## Crystals that contain copper: density of states near the Fermi level and density

For each of 19 crystals that contain copper the table gives density of states near the Fermi level and density from HSE06 calculations run in the unnamed code.

```json
[
  {"crystal": "ZrCu2 (Cmcm)", "DOS within 0.2 eV of the Fermi level (states/eV per atom)": 0.724, "density (g/cm³)": 7.62},
  {"crystal": "TiCu4Ru (F-43m)", "DOS within 0.2 eV of the Fermi level (states/eV per atom)": 0.665, "density (g/cm³)": 8.81},
  {"crystal": "TiCu4Ir (F-43m)", "DOS within 0.2 eV of the Fermi level (states/eV per atom)": 0.661, "density (g/cm³)": 10.85},
  {"crystal": "La2CuAg (P4/mmm)", "DOS within 0.2 eV of the Fermi level (states/eV per atom)": 0.643, "density (g/cm³)": 7.00},
  {"crystal": "TiCu2 (P6/mmm)", "DOS within 0.2 eV of the Fermi level (states/eV per atom)": 0.553, "density (g/cm³)": 7.32},
  {"crystal": "Cu2W (P6/mmm)", "DOS within 0.2 eV of the Fermi level (states/eV per atom)": 0.545, "density (g/cm³)": 13.22},
  {"crystal": "Cu2Ir (CdI2 type)", "DOS within 0.2 eV of the Fermi level (states/eV per atom)": 0.513, "density (g/cm³)": 13.78},
  {"crystal": "NiCuPdSb (Pmmm)", "DOS within 0.2 eV of the Fermi level (states/eV per atom)": 0.401, "density (g/cm³)": 10.07},
  {"crystal": "Al3NiCuRu (Amm2)", "DOS within 0.2 eV of the Fermi level (states/eV per atom)": 0.371, "density (g/cm³)": 6.42},
  {"crystal": "NbCu6Mo (P4/mmm)", "DOS within 0.2 eV of the Fermi level (states/eV per atom)": 0.327, "density (g/cm³)": 9.10},
  {"crystal": "CuAuO2 (R-3m)", "DOS within 0.2 eV of the Fermi level (states/eV per atom)": 0.315, "density (g/cm³)": 8.61},
  {"crystal": "InCuSn (R-3m)", "DOS within 0.2 eV of the Fermi level (states/eV per atom)": 0.312, "density (g/cm³)": 7.56},
  {"crystal": "TaCu5 (C2/m)", "DOS within 0.2 eV of the Fermi level (states/eV per atom)": 0.308, "density (g/cm³)": 10.58},
  {"crystal": "Al4CoNi2Cu (Pmmm)", "DOS within 0.2 eV of the Fermi level (states/eV per atom)": 0.304, "density (g/cm³)": 6.05},
  {"crystal": "MnAlCu2 (Heusler)", "DOS within 0.2 eV of the Fermi level (states/eV per atom)": 0.281, "density (g/cm³)": 6.38},
  {"crystal": "Cu2Ag (I4/mmm)", "DOS within 0.2 eV of the Fermi level (states/eV per atom)": 0.228, "density (g/cm³)": 9.30},
  {"crystal": "Cu2AuSn (Amm2)", "DOS within 0.2 eV of the Fermi level (states/eV per atom)": 0.220, "density (g/cm³)": 11.36},
  {"crystal": "Cu3Ge (I4/mmm)", "DOS within 0.2 eV of the Fermi level (states/eV per atom)": 0.203, "density (g/cm³)": 8.57},
  {"crystal": "SrCuGe3 (I4mm)", "DOS within 0.2 eV of the Fermi level (states/eV per atom)": 0.192, "density (g/cm³)": 6.08}
]
```

No consistent trend links density and density of states near the Fermi level in these data. No crystal in the table exceeds Cu2Ir in density (13.78 g/cm³), and none falls below Al4CoNi2Cu (6.05 g/cm³). Whether each of these crystals can actually be made is not settled by such calculations, and some are purely hypothetical.